### Point defects in crystals that contain carbon, with calculated maximum shift of a host atom and outward shift of the neighbours

The table below gives maximum shift of a host atom and outward shift of the neighbours for 14 point defects in crystals that contain carbon, calculated with PBE using VASP.

| crystal | crystal structure | defect | max. shift of a host atom (Å) | mean outward shift of neighbours (Å) |
|---|---|---|---|---|
| HfTaAlC | P-3m1 | C vacancy (next to 6 Ta), cell of 31 atoms | 0.026 | 0.00 |
| BaHfCCl | R3m | Cl vacancy, cell of 27 atoms | 0.039 | -0.04 |
| K3CO3F | R-3c | F vacancy, cell of 31 atoms | 0.062 | 0.06 |
| TiVC2 | R-3m | V vacancy, cell of 27 atoms | 0.069 | 0.05 |
| Hf3CN2 | P-3m1 | Hf vacancy (next to 6 N), cell of 23 atoms | 0.113 | 0.11 |
| Si5Ge2C3 | R3m | Ge-on-Si antisite (site 1 of 5), cell of 30 atoms | 0.123 | 0.07 |
| TaWSi2C4 | P3m1 | Ta vacancy, cell of 31 atoms | 0.155 | 0.00 |
| YNi2B2C | I4/mmm | B-on-Ni antisite, cell of 30 atoms | 0.173 | -0.16 |
| GeSiC2 | R3m | Ge-on-C antisite (next to 1 Ge and 3 Si), cell of 28 atoms | 0.274 | 0.27 |
| Zr4MoC5 | R-3m | Zr vacancy (site 1 of 2), cell of 29 atoms | 0.274 | 0.08 |
| Si2Ge3C | P3m1 | C-on-Si antisite (site 1 of 2), cell of 24 atoms | 0.292 | -0.27 |
| NaCNO | R3m | N vacancy, cell of 31 atoms | 0.401 | -0.40 |
| Si4GeC3 | Amm2 | Ge vacancy, cell of 31 atoms | 0.454 | -0.28 |
| Li2Se3C | P6_3/mcm | Se vacancy, cell of 35 atoms | 1.260 | 0.55 |

The Se vacancy in Li2Se3C has the largest outward shift of the neighbours in the table, at 0.55 Å. The smallest outward shift of the neighbours belongs to the N vacancy in NaCNO, at -0.40 Å. Sorting by maximum shift of a host atom does not put the crystals in any recognisable order of outward shift of the neighbours.